For each of 19 elemental crystals, volume per atom and density are given. These were obtained with PBEsol, run in the unnamed plane-wave code.

```
crystal        volume per atom (Å³)  density (g/cm³)
Mg (Cmce)                      23.9             1.69
C (Cmmm)                        5.8             3.46
Ba (Fmmm)                      57.7             3.95
Ba (diamond)                   50.8             4.49
Y (bcc)                        31.3             4.71
Ti (I4/mmm)                    16.5             4.81
Ge (Fmmm)                      18.5             6.52
Sb (P-1)                       30.0             6.74
Sn (fcc)                       26.5             7.44
In (hcp)                       25.6             7.45
Fe (P6_3/mmc)                  12.3             7.56
Te (P6/mmm)                    27.5             7.72
Te (bcc)                       27.1             7.82
Ag (P6_3/mmc)                  16.7            10.74
Pb (bcc)                       30.0            11.46
Tl (Fmmm)                      29.4            11.55
Pd (R-3m)                      14.5            12.16
Hg (I4_1/amd)                  24.9            13.39
Ta (Fmmm)                      18.5            16.28
```

No clear relation between the volume per atom and the density is seen in this table. Density = mean atomic mass / volume per atom. For mass in u and volume in Å³, a factor of 1.6605 converts the result to g/cm³. At 16.28 g/cm³, the density of Ta is the highest in the table. The lowest is that of Mg, at 1.69 g/cm³.